# Computed mean nearest-neighbour distance and work function for films that contain bismuth

Listed here are the mean nearest-neighbour distance and work function of 9 films that contain bismuth. Each value was computed with WC in SIESTA.

| crystal | crystal structure | film | mean nearest-neighbour distance (Å) | work function (eV) |
|---|---|---|---|---|
| CuBi(11-20) | NiAs type | 6.6 Å | 2.6746 | 4.3 |
| MnBi(11-20) | NiAs type | 4.2 Å | 2.7553 | 4.2 |
| In5Bi3As2(100) | – | 12 Å, As at the surface | 2.8997 | 4.1 |
| In5Bi3P2(100) | – | 12 Å, P at the surface | 2.8282 | 4.1 |
| GaBi(110) | zinc blende | 6.8 Å | 2.7604 | 4.1 |
| In5Bi3Sb2(100) | – | 12 Å, Sb at the surface | 3.0792 | 4.1 |
| GaInBi2(11-20) | R-3m | 6.4 Å | 2.9117 | 4.0 |
| LuScBiSb(11-20) | R3m | 8.6 Å | 2.9074 | 3.9 |
| InBi(100) | – | 12 Å, Bi at the surface | 3.1514 | 3.9 |

At 3.1514 Å, the mean nearest-neighbour distance of InBi(100) is the largest here. The mean nearest-neighbour distance of CuBi(11-20), 2.6746 Å, is the smallest. In general, the larger the mean nearest-neighbour distance, the smaller the work function. One exception is In5Bi3Sb2(100) against LuScBiSb(11-20). In5Bi3Sb2(100) has the larger mean nearest-neighbour distance (3.0792 Å against 2.9074 Å), but its work function is larger: 4.1 eV against 3.9 eV.